### Calculated band gaps for crystals of space group P2/m that contain oxygen

Below are band gaps of 9 crystals of space group P2/m that contain oxygen. None of the values is measured. They were computed in FLEUR MaX-R8.1 with WC. All crystal structures come from an earlier relaxation with PBE. The mean atomic mass is not a calculated result. It follows from the formula.

| crystal | mean atomic mass (u) | band gap (eV) |
|---|---|---|
| NaLiIr2O4 | 59.80 | 1.28 |
| Ti3NbO8 | 30.37 | 0.00 |
| LiNi2AgO4 | 37.02 | 0.00 |
| KLaZrTiO6 | 41.31 | 2.07 |
| HfSi2GeO8 | 36.27 | 1.85 |
| NaLaZrTiO6 | 39.70 | 1.94 |
| Si3SnO8 | 27.58 | 2.70 |
| Si2GeSnO8 | 31.29 | 2.07 |
| ZrSi3O8 | 25.29 | 1.27 |

Mean band gap: 1.97 eV for the 4 crystals that contain silicon, 1.06 eV for all others. There is no clear pattern between the mean atomic mass and the band gap in this data.